The volume per atom and density given here for 7 crystals of two elements are results of revPBE+D4 calculations run in GPAW. Unlike the other columns, the mean atomic mass is not calculated but taken from the formula.

| crystal | structure | volume per atom (Å³) | mean atomic mass (u) | density (g/cm³) |
|---|---|---|---|---|
| ZrS2 | CdI2 type | 21.7 | 52 | 4.0 |
| YN | zinc blende | 17.8 | 51 | 4.8 |
| BeTe | zinc blende | 21.7 | 68 | 5.2 |
| HfS2 | CdI2 type | 21.6 | 81 | 6.2 |
| PtS2 | CdI2 type | 16.6 | 86 | 8.7 |
| Cu3Au | Cu3Au type | 13.0 | 97 | 12.4 |
| ReB2 | P6_3/mmc | 8.9 | 69 | 12.9 |

In general, the density is lower where the volume per atom is larger. An exception appears when BeTe is compared with YN. With a volume per atom of 21.7 Å³ against 17.8 Å³, BeTe has the larger volume per atom, while its density (5.2 g/cm³) is higher than that of YN (4.8 g/cm³). BeTe has the larger volume per atom, yet it is the denser of the two. Its atoms are heavier on average, with a mean atomic mass of 68 u against 51 u for YN. Density is mean atomic mass divided by volume per atom. The heavier atoms therefore account for the difference.